# Single layers: mean nearest-neighbour distance and band gap

The table below lists the mean nearest-neighbour distance and band gap of 15 single layers. All values were calculated with PBE+D3 using VASP.

```
crystal     mean nearest-neighbour distance (Å)  band gap (eV)
CdBr2                                      2.81          3.254
MgAl2S4                                    2.26          2.176
GaInS2                                     2.45          1.875
Al5GaSe3S3                                 2.36          1.816
GaInSe2                                    2.58          1.476
GaInTe2                                    2.70          1.270
Zn2PI                                      2.42          1.132
Ga2TeS                                     2.48          0.908
P                                          2.22          0.867
GaTlTe2                                    2.73          0.541
BeSiCS                                     1.90          0.418
I                                          3.22          0.000
CdSnS3                                     2.56          0.000
LaI2                                       3.37          0.000
Cu2TeS                                     2.38          0.000
```

The band gap and the mean nearest-neighbour distance seem to vary independently of each other in this table.